### Density and band gap computed for crystals of space group R-3

For 15 crystals of space group R-3, the table gives the density and band gap as calculated in VASP at the PBEsol level.

| crystal | density (g/cm³) | band gap (eV) |
|---|---|---|
| Mg3FeS8 | 3.171 | 0.2 |
| CsAsF6 | 3.897 | 5.4 |
| LiTi8O13 | 4.207 | 0.0 |
| Al10CuW | 4.670 | 0.0 |
| LiBiH6 | 4.709 | 0.0 |
| InCu3S3 | 5.588 | 0.0 |
| MnGeO3 | 5.621 | 1.1 |
| SiPbB2O6 | 5.651 | 4.5 |
| MnNiO3 | 5.949 | 0.7 |
| NdMo6S8 | 6.092 | 0.0 |
| LiTaO3 | 7.036 | 4.4 |
| La2MnNiO6 | 7.186 | 0.4 |
| NdMo6Se8 | 7.461 | 0.0 |
| Lu2YAlO6 | 7.640 | 3.9 |
| NdMo6Te8 | 8.030 | 0.0 |

The density is highest for NdMo6Te8, at 8.030 g/cm³, and lowest for Mg3FeS8, at 3.171 g/cm³. In this table the band gap and the density show no clear relation. In the series NdMo6S8 6.092 g/cm³, NdMo6Se8 7.461 g/cm³, NdMo6Te8 8.030 g/cm³, one element moves down its group and the density rises at each step. The mean density is 7.194 g/cm³ among the 3 crystals that contain molybdenum and 5.444 g/cm³ among the rest. Whether all of these crystals can be made is not shown by such calculations. Some exist only on paper.